**Calculated minimum direct gaps for crystals that contain sulfur**

VASP 6.6.1 was used with MS2 to calculate minimum direct gaps. The calculations cover 16 crystals that contain sulfur. The table below gives the results. Structure relaxation was done in a separate step with PBE. Unlike the other values, the mean atomic mass requires no calculation. The formula determines it.

\begin{tabular}{lrrr}
\hline
crystal & structure & mean atomic mass (u) & minimum direct gap (eV) \\
\hline
Sn5Te2SeS2 & I4mm & 99.2 & 0.285 \\
CdHgS2 & P-4m2 & 94.3 & 0.470 \\
Pb2SeS & Pmm2 & 131.4 & 0.561 \\
Pb3SeS2 & P-3m1 & 127.4 & 0.564 \\
In4SeS5 & C2 & 69.9 & 0.591 \\
CaTiS3 & P4mm & 36.8 & 0.836 \\
TaNbS5 & Pmn2\_1 & 62.0 & 1.138 \\
NaScTeS & R3m & 56.9 & 1.577 \\
LaAgSO & P4/nmm & 73.7 & 1.590 \\
LaCuSO & P4/nmm & 62.6 & 1.863 \\
ZnS & NiAs type & 48.7 & 1.923 \\
ScAlGaInS6 & R3 & 44.9 & 2.178 \\
Mg2SeS & P3m1 & 39.9 & 3.425 \\
LiLaSO & P4/nmm & 48.5 & 3.564 \\
NaLaSO & P4/nmm & 52.5 & 3.591 \\
Ca2SeSO6 & Pmn2\_1 & 28.7 & 4.851 \\
\hline
\end{tabular}

As a rule, the minimum direct gap is smaller in crystals whose mean atomic mass is higher. Compare NaLaSO with CaTiS3. The mean atomic mass is 52.5 u for NaLaSO and 36.8 u for CaTiS3, so it is higher for NaLaSO. The minimum direct gap is 3.591 eV for NaLaSO and 0.836 eV for CaTiS3, which is larger for NaLaSO.

The largest minimum direct gap in the table is that of Ca2SeSO6, 4.851 eV. The smallest is that of Sn5Te2SeS2, 0.285 eV. Consider the 5 crystals that contain oxygen. Their minimum direct gap averages 3.092 eV. The remaining crystals average 1.232 eV.